For 9 tungsten vacancies, the outward shift of the neighbours and density of states near the Fermi level were calculated with r2SCAN, using the unnamed plane-wave code, and are listed below.

```
crystal	crystal structure	defect	mean outward shift of neighbours (Å)	DOS within 0.4 eV of the Fermi level (states/eV per atom)
WMoC	P2_12_12	W vacancy, cell of 23 atoms	-0.06	0.48
TaWSe4	–	W vacancy, sheet, cell of 35 atoms	0.03	0.45
WMo3N4	P-3m1	W vacancy, cell of 31 atoms	0.00	0.37
TaWC	P3m1	W vacancy, cell of 26 atoms	0.07	0.34
WP2	C2/m	W vacancy, cell of 35 atoms	-0.04	0.28
VWN2	Imm2	W vacancy, cell of 31 atoms	0.06	0.28
WSiGe	C2/m	W vacancy, cell of 35 atoms	-0.04	0.15
WMoSi2Ge2	Cmmm	W vacancy, cell of 35 atoms	-0.04	0.13
W3MoSi8	C2/m	W vacancy (site 1 of 2), cell of 35 atoms	-0.05	0.09
```

The density of states near the Fermi level and the outward shift of the neighbours appear unrelated in these data. The density of states near the Fermi level ranges from 0.09 states/eV per atom for the W vacancy in W3MoSi8 to 0.48 states/eV per atom for the W vacancy in WMoC. The 3 crystals that contain silicon have a mean density of states near the Fermi level of 0.12 states/eV per atom, the others a mean of 0.37 states/eV per atom.